Crystals that contain yttrium: elastic constant C44 and volume per atom

In this experiment 14 crystals that contain yttrium were calculated with PBE in the unnamed code, and their elastic constant C44 and volume per atom are set out below.

| crystal | structure | C44 (GPa) | volume per atom (Å³) |
|---|---|---|---|
| YBi | rock salt | 20.0 | 31.735 |
| Y3Mg4Sc | Im-3m | 41.2 | 26.494 |
| YIn3 | Cu3Au type | 26.8 | 25.178 |
| YP | rock salt | 46.0 | 22.794 |
| CsYWMoO8 | P3m1 | 9.7 | 22.617 |
| YCd4BiO4 | P4/mmm | 26.7 | 19.015 |
| LaY4N5 | R-3m | 104.0 | 15.498 |
| Y2O3 | Ia-3 | 69.9 | 15.133 |
| Y2ScInN4 | R-3m | 83.5 | 13.482 |
| LaYAl2O6 | P-3m1 | 112.8 | 12.879 |
| Y2ScAlN4 | I4/mmm | 138.5 | 12.745 |
| YSc2InN4 | R3m | 90.7 | 12.671 |
| Y2ScAlO6 | R3 | 72.1 | 12.380 |
| YSc4N5 | I4/mmm | 151.1 | 12.213 |

The elastic constant C44 and the volume per atom broadly run against each other: crystals whose elastic constant C44 is higher mostly have a smaller volume per atom. An exception is Y3Mg4Sc: its elastic constant C44 is higher than that of CsYWMoO8 (41.2 GPa against 9.7 GPa), yet its volume per atom is larger (26.494 Å³ against 22.617 Å³).